Computed band gap, lattice parameter a and density of selected crystals of space group R32 that contain sulfur

The following values of the band gap, lattice parameter a and density refer to 8 crystals of space group R32 that contain sulfur and were obtained from PBE calculations performed with Quantum ESPRESSO 7.5.

| crystal | band gap (eV) | a (Å) | density (g/cm³) |
|---|---|---|---|
| AlInS3 | 1.272 | 6.3870 | 3.926 |
| CaHfS3 | 1.759 | 6.7775 | 4.413 |
| V3S2 | 0.000 | 5.1784 | 5.016 |
| CaZrS3 | 1.487 | 6.8052 | 3.142 |
| AlGaS3 | 1.354 | 6.1463 | 3.531 |
| Ni3S2 | 0.000 | 5.7248 | 5.907 |
| Ti3S2 | 0.000 | 5.4358 | 4.166 |
| NaLiNb2S6 | 0.000 | 6.5787 | 3.298 |

At the upper end of the lattice parameter a values stands CaZrS3, with 6.8052 Å. At the lower end stands V3S2, with 5.1784 Å. A tendency can be seen for the lattice parameter a to be larger in those crystals whose band gap is larger. An exception is AlGaS3 compared with NaLiNb2S6: its band gap is larger, 1.354 eV against 0.000 eV, yet its lattice parameter a, 6.1463 Å, is smaller than the 6.5787 Å of NaLiNb2S6. With PBE, calculated band gaps tend to fall below measured values. PBE usually gives volumes slightly larger than measured ones, and hence densities that are slightly too low.